### Films with (010) faces: mean nearest-neighbour distance, surface energy and minimum direct gap

Listed here are 13 films with (010) faces, each with its mean nearest-neighbour distance, surface energy and minimum direct gap as calculated in VASP at the LDA level.

```
crystal           crystal structure    film  mean nearest-neighbour distance (Å)  surface energy (J/m²)  minimum direct gap (eV)
ZrO2(010)                    P2_1/c   5.2 Å                                1.971                  2.731                      2.2
SiO2(010)                        Cc  12.8 Å                                1.584                  1.975                      1.7
CeRhAs(010)                    Pnma   4.3 Å                                2.443                  1.445                      0.2
SnSiO4(010)                    Cmmm   6.4 Å                                1.837                  1.296                      1.8
TiO2(010)                      Pbcn  10.9 Å                                1.836                  1.257                      2.6
LaYO3(010)                   P2_1/m   3.7 Å                                2.161                  1.188                      3.5
TiZnMoO6(010)                    Cm   5.5 Å                                1.812                  0.825                      2.2
GaIn2AsP2(010)                 Imm2  12.2 Å                                2.417                  0.812                      0.9
HfSnS3(010)                    Pnma   7.4 Å                                2.404                  0.705                      1.6
AlIn2As2P(010)                   Cm   4.1 Å                                2.403                  0.643                      1.7
AlIn2Sb2As(010)                Imm2  13.2 Å                                2.605                  0.540                      0.5
Sb4Te3Se3(010)                   Cm   6.2 Å                                2.688                  0.460                      0.3
ZnCd2Hg3Te6(010)                 Cm  20.2 Å                                2.698                  0.278                      0.5
```

On the whole, the minimum direct gap runs against the mean nearest-neighbour distance: where the mean nearest-neighbour distance is larger, the minimum direct gap tends to be smaller. LaYO3(010) and SiO2(010) break the pattern: LaYO3(010) has the larger mean nearest-neighbour distance of the two (2.161 Å versus 1.584 Å), and still its minimum direct gap (3.5 eV) is larger than that of SiO2(010) (1.7 eV). ZnCd2Hg3Te6(010) and CeRhAs(010) also go against the tendency. The mean nearest-neighbour distance of ZnCd2Hg3Te6(010) is larger at 2.698 Å, compared with 2.443 Å for CeRhAs(010), but its minimum direct gap is larger, 0.5 eV against 0.2 eV.